Crystals that contain tantalum compared by mean nearest-neighbour distance, formation energy and density

For 11 crystals that contain tantalum, the following table gives the mean nearest-neighbour distance, formation energy and density as calculated with MACE-MPA-0 in MACE 0.3.16. The mean atomic mass is not a result of the calculations. It follows directly from the formula.

| crystal | structure | mean nearest-neighbour distance (Å) | formation energy (eV/atom) | density (g/cm³) | mean atomic mass (u) |
|---|---|---|---|---|---|
| TaNb5O15 | P1 | 1.935 | -2.713 | 5.2 | 42.2 |
| Ta3SnS6 | P6_3/mcm | 2.527 | -1.027 | 6.6 | 85.4 |
| TaSbN2O | Fmmm | 2.073 | -0.806 | 8.7 | 69.3 |
| TaAgO3 | R3c | 2.097 | -2.151 | 8.9 | 67.4 |
| TaAlN2 | P-6 | 2.077 | -0.747 | 9.1 | 59.0 |
| LuTaO4 | P2/c | 1.982 | -3.473 | 9.2 | 70.0 |
| TaNbCrC3 | P3m1 | 2.155 | -0.358 | 9.7 | 60.3 |
| TaReMo2P4 | Pmm2 | 2.431 | -0.600 | 10.0 | 85.4 |
| TaNb2 | I4/mmm | 2.868 | 0.000 | 11.1 | 122.3 |
| Ta6WGe7 | C2/m | 2.624 | 0.015 | 11.9 | 127.0 |
| TaAlIr2 | P4/mmm | 2.656 | -0.815 | 16.5 | 148.1 |

A higher density mostly goes with a higher mean atomic mass here, although the trend is not strict. TaNbCrC3 goes against this: its density is higher than that of Ta3SnS6 (9.7 g/cm³ against 6.6 g/cm³), yet its mean atomic mass is lower (60.3 u against 85.4 u).

Ta3SnS6 is less dense than TaNbCrC3 even though its atoms are heavier. The reason is that they take up more room: the volume per atom is 21.6 Å³ for Ta3SnS6 against 10.4 Å³ for TaNbCrC3. Since density is the mean atomic mass divided by the volume per atom, the extra room more than makes up for the extra mass. The mean density is 8.0 g/cm³ among the 4 crystals that contain oxygen, compared with 10.7 g/cm³ among the rest.